Using GPAW with r2SCAN, we calculated the effective electron mass and minimum direct gap of 6 crystals of space group Cmc2_1 that contain nitrogen. The table summarises these values. The mean atomic mass is simply worked out from the formula, so it is not a result of the calculations.

```
crystal,electron mass (mₑ),minimum direct gap (eV),mean atomic mass (u)
Ge2N2O,0.32,3.54,38
AuSi2N3,1.28,2.11,49
Ti2N2O,0.93,2.50,28
AlB2N3,0.84,5.28,15
ScIn2N3,0.36,2.01,53
Si2N2O,0.46,5.68,20
```

There is a general tendency for the mean atomic mass to be lower in crystals whose minimum direct gap is larger. An exception appears with Ge2N2O and Ti2N2O. The mean atomic mass of Ge2N2O is higher (38 u, against 28 u for Ti2N2O), even though Ge2N2O has the larger minimum direct gap (3.54 eV, against 2.50 eV). The largest minimum direct gap in the table belongs to Si2N2O (5.68 eV). The smallest minimum direct gap belongs to ScIn2N3 (2.01 eV).